**Films that contain germanium compared by surface energy and mean nearest-neighbour distance**

The table below lists the surface energy and mean nearest-neighbour distance of 16 films that contain germanium. I calculated all values with PBE in Quantum ESPRESSO 7.5.

| crystal | crystal structure | film | surface energy (J/m²) | mean nearest-neighbour distance (Å) |
|---|---|---|---|---|
| CsGeCl3(11-20) | R3m | 11.6 Å | 0.05 | 2.630 |
| CsRbGeF6(110) | F-43m | 12.7 Å | 0.13 | 2.104 |
| SiGe2Pb3(11-20) | P3m1 | 6.8 Å | 0.41 | 2.708 |
| Pt2SiGe(100) | Pmma | 5.0 Å | 0.57 | 2.459 |
| TiGeO4(100) | P-42_1m | 6.8 Å | 0.66 | 1.859 |
| BeGeAsP(11-20) | R3m | 9.5 Å | 0.76 | 2.234 |
| Y2AlGe2Sn(100) | C2/m | 10.4 Å | 1.05 | 2.861 |
| GeO2(001) | Pa-3 | 7.1 Å | 1.14 | 1.830 |
| TiNiSiGe(100) | Pmn2_1 | 3.9 Å | 1.21 | 2.426 |
| MnCoGe(11-20) | P6_3/mmc | 4.1 Å | 1.51 | 2.476 |
| PtIrGe2(010) | Pmc2_1 | 12.5 Å | 1.60 | 2.464 |
| Ni2SiGe(010) | Pmn2_1 | 10.7 Å | 1.63 | 2.331 |
| ZrTiGe2(11-20) | R-3m | 5.7 Å | 1.75 | 2.586 |
| Ru2SiGe(100) | P2_1 | 14.4 Å | 1.76 | 2.438 |
| WSiGe(010) | Cmcm | 12.1 Å | 1.81 | 2.606 |
| CoNiSiGe(010) | Pmc2_1 | 17.8 Å | 1.88 | 2.295 |

The surface energy tells me little about the mean nearest-neighbour distance here. The two do not seem to be related in any clear way. The surface energies range from 0.05 J/m² for CsGeCl3(11-20) up to 1.88 J/m² for CoNiSiGe(010).